### Computed effective electron mass, mean nearest-neighbour distance and formation energy for crystals that contain nitrogen

Calculations with r2SCAN+D4, carried out in the unnamed code, provided the effective electron mass, mean nearest-neighbour distance and formation energy of the 12 crystals that contain nitrogen given in the table.

```json
[
  {"crystal": "Sr2NF (Fd-3m)", "electron mass (mₑ)": 0.402, "mean nearest-neighbour distance (Å)": 2.6105, "formation energy (eV/atom)": -2.109},
  {"crystal": "KBeN (Cmce)", "electron mass (mₑ)": 0.609, "mean nearest-neighbour distance (Å)": 2.0470, "formation energy (eV/atom)": -0.650},
  {"crystal": "AlGa4InN6 (R3)", "electron mass (mₑ)": 0.191, "mean nearest-neighbour distance (Å)": 1.9320, "formation energy (eV/atom)": -0.761},
  {"crystal": "Zn2GaNO2 (Cmc2_1)", "electron mass (mₑ)": 0.187, "mean nearest-neighbour distance (Å)": 1.9134, "formation energy (eV/atom)": -1.338},
  {"crystal": "AlN (wurtzite)", "electron mass (mₑ)": 0.311, "mean nearest-neighbour distance (Å)": 1.8830, "formation energy (eV/atom)": -1.684},
  {"crystal": "B6P5N (P31m)", "electron mass (mₑ)": 0.324, "mean nearest-neighbour distance (Å)": 1.7961, "formation energy (eV/atom)": -0.448},
  {"crystal": "Zn2GaPN4 (I-4)", "electron mass (mₑ)": 0.301, "mean nearest-neighbour distance (Å)": 1.7808, "formation energy (eV/atom)": -0.660},
  {"crystal": "B3P2N (Cmc2_1)", "electron mass (mₑ)": 0.357, "mean nearest-neighbour distance (Å)": 1.7109, "formation energy (eV/atom)": -0.476},
  {"crystal": "B2PN (P-6m2)", "electron mass (mₑ)": 0.120, "mean nearest-neighbour distance (Å)": 1.6789, "formation energy (eV/atom)": 0.123},
  {"crystal": "B3PN2 (Cmc2_1)", "electron mass (mₑ)": 0.383, "mean nearest-neighbour distance (Å)": 1.6529, "formation energy (eV/atom)": -0.636},
  {"crystal": "HgH4C3Br2N (P-1)", "electron mass (mₑ)": 1.467, "mean nearest-neighbour distance (Å)": 1.5163, "formation energy (eV/atom)": -0.280},
  {"crystal": "HgH4C3NCl2 (P-1)", "electron mass (mₑ)": 1.932, "mean nearest-neighbour distance (Å)": 1.4824, "formation energy (eV/atom)": -0.314}
]
```

The highest formation energy in the table is found for B2PN, at 0.123 eV/atom, and the lowest for Sr2NF, at -2.109 eV/atom. In general, a higher formation energy is accompanied by a smaller mean nearest-neighbour distance. This trend is not followed by KBeN and AlN. For KBeN, the formation energy is -0.650 eV/atom and the mean nearest-neighbour distance is 2.0470 Å, while for AlN they are -1.684 eV/atom and 1.8830 Å. Thus the formation energy of KBeN is higher, but its mean nearest-neighbour distance is larger. An additional case in which the trend is not obeyed is given by B6P5N and B3PN2. Of the two, the higher formation energy is found for B6P5N, at -0.448 eV/atom versus -0.636 eV/atom, while the mean nearest-neighbour distance of B6P5N is larger, at 1.7961 Å versus 1.6529 Å. A mean formation energy of -0.359 eV/atom is obtained for the 4 crystals that contain boron, compared with -0.975 eV/atom for the rest. From calculations of this kind it is not apparent whether all of these crystals can be made. Some of them exist only on paper.